# Lattice parameter c, minimum direct gap and volume per atom of crystals of space group C2/c that contain carbon

The following table gathers 7 crystals of space group C2/c that contain carbon. For each of them, the lattice parameter c, minimum direct gap and volume per atom were obtained by calculation with PBEsol in Quantum ESPRESSO.

```
crystal	c (Å)	minimum direct gap (eV)	volume per atom (Å³)
BaC2	8.1924	2.0	22.67
SrC2S2N2	8.0038	3.7	18.50
SrC2	7.7281	2.3	18.63
CaC2	7.2930	2.4	15.52
CO2	7.2677	7.2	7.71
MgC2	7.0885	3.4	11.92
Li2CO3	6.1593	5.2	9.71
```

On the whole, the volume per atom is smaller where the minimum direct gap is larger. This is a tendency, not a strict law. Exceptions exist, and SrC2S2N2 and CaC2 provide one. Although SrC2S2N2 has the larger minimum direct gap of the two, 3.7 eV against 2.4 eV, its volume per atom of 18.50 Å³ is larger than that of CaC2, 15.52 Å³. The largest minimum direct gap in the table belongs to CO2 (7.2 eV), the smallest to BaC2 (2.0 eV).